### Refractive index at 589 nm, extinction coefficient at 589 nm and extinction coefficient at 193 nm calculated for crystals of space group I4/mmm

For 6 crystals of space group I4/mmm, the refractive index at 589 nm, extinction coefficient at 589 nm and extinction coefficient at 193 nm were calculated with TASK using VASP, and the results are collected in the table. Structural relaxation had been carried out earlier with r2SCAN, and the relaxed structures were used as given. The mean atomic mass was taken from the chemical formula and was not calculated.

```
crystal    refractive index at 589 nm  mean atomic mass (u)  extinction coefficient at 589 nm  extinction coefficient at 193 nm
Ba2PdPbO4                       3.519                 81.53                             0.901                             0.693
Ba3PdO4                         2.211                 72.80                             0.000                             0.939
VAg8                            1.597                101.54                             4.506                             1.519
Ti3Bi4O12                       2.529                 61.66                             0.000                             1.587
VPt8                            2.614                179.06                             5.531                             1.667
PdPb3O4                         3.919                 99.00                             0.826                             1.673
```

On the whole, the mean atomic mass was higher where the extinction coefficient at 589 nm was higher, although the tendency was not strict. Ba2PdPbO4 did not follow this tendency. Its extinction coefficient at 589 nm was higher than that of PdPb3O4 (0.901 against 0.826), yet its mean atomic mass was lower, at 81.53 u against 99.00 u. We compared the 3 crystals that contain palladium with the rest: their mean extinction coefficient at 589 nm was 0.576, compared with 3.346 for the others.